Here we compare 12 crystals of four elements by their volume per atom and Debye temperature. The values are not measured but calculated, with MACE-MPA-0 in MACE 0.3.16.

| crystal | volume per atom (Å³) | elastic Debye temperature (K) |
|---|---|---|
| Lu2ScGaS6 (P-6m2) | 22.81 | 257 |
| Ga2CuPS2 (I-4m2) | 19.86 | 337 |
| NiPd2RuSi8 (Cm) | 15.25 | 248 |
| Sr3Zr2RuO9 (P4/mmm) | 14.14 | 523 |
| KNb2BiO6 (Pmm2) | 13.90 | 403 |
| BaSrRu2O6 (Amm2) | 13.19 | 439 |
| Ti2Mo2CN (I-4m2) | 13.06 | 502 |
| ScAlBi2O6 (P4/mmm) | 12.36 | 475 |
| ZrHfVN3 (P-3m1) | 10.88 | 527 |
| BaHfAl2O6 (P4/mmm) | 10.84 | 532 |
| Hf2Ti2TaN5 (Imm2) | 10.75 | 484 |
| Hf2Ti2VN5 (C2/m) | 10.42 | 568 |

As a rule, though not always, the crystals whose volume per atom is larger are those whose Debye temperature is lower. The tendency has exceptions. One is Sr3Zr2RuO9, which has a larger volume per atom than ScAlBi2O6 (14.14 Å³ against 12.36 Å³) but a Debye temperature of 523 K, higher than the 475 K of ScAlBi2O6. The Debye temperature ranges from 248 K for NiPd2RuSi8 to 568 K for Hf2Ti2VN5.